# Crystals that contain tellurium: calculated net spin moments per atom

Below are calculated values of the net spin moments per atom for 6 crystals that contain tellurium, obtained with PBEsol in PySCF. We took structures that had already been relaxed with PBE. The column of mean atomic masses is derived from the formulas, not from the calculations.

| crystal | structure | mean atomic mass (u) | net moment per atom (μB) |
|---|---|---|---|
| EuTe | rock salt | 139.8 | 3.500 |
| SmSbTe | P4/nmm | 133.2 | 1.859 |
| Li2CrTe2 | P-4m2 | 64.2 | 0.800 |
| Li2FeTe2 | P-4m2 | 65.0 | 0.800 |
| PrSbTe | P4/nmm | 130.1 | 0.707 |
| Li2VTe2 | P-4m2 | 64.0 | 0.600 |

At one end of the range sits EuTe, whose net spin moment per atom is 3.500 μB, and at the other end sits Li2VTe2, with 0.600 μB. There is a general tendency for the mean atomic mass to be higher where the net spin moment per atom is larger. Li2CrTe2 and PrSbTe go against this tendency: with a net spin moment per atom of 0.800 μB, Li2CrTe2 exceeds PrSbTe (0.707 μB) in this respect, yet its mean atomic mass, 64.2 u, is lower than that of PrSbTe, 130.1 u. Taken as a group, the 3 crystals that contain lithium average 0.733 μB in net spin moment per atom, against 2.022 μB for all other entries.